Below are basal-plane lattice thermal conductivity at 300 K and Young's modulus for 7 crystals of four elements. All numbers come from our own PBEsol calculations in the unnamed code.

| crystal | structure | basal-plane lattice thermal conductivity at 300 K (W/(m K)) | Young's modulus (GPa) |
|---|---|---|---|
| ZnAg2GeTe4 | I-4 | 2.1 | 46 |
| Al4CdAs4Se | R3m | 16.3 | 86 |
| Zn2GaIn3O8 | R-3m | 13.1 | 169 |
| Al2GaSbAs2 | P3m1 | 24.8 | 88 |
| Cd4Te2SeS | P3m1 | 3.5 | 39 |
| AlGaSbP | P3m1 | 28.7 | 93 |
| B5SbAsP3 | R3m | 209.0 | 283 |

We see a general tendency for a higher Young's modulus to go with a higher basal-plane lattice thermal conductivity at 300 K. Not every pair follows the pattern. For Zn2GaIn3O8 and Al2GaSbAs2, the Young's moduli are 169 GPa and 88 GPa, so Zn2GaIn3O8 has the higher Young's modulus, yet the basal-plane lattice thermal conductivities at 300 K are 13.1 W/(m K) and 24.8 W/(m K), and the basal-plane lattice thermal conductivity at 300 K of Zn2GaIn3O8 is the lower one.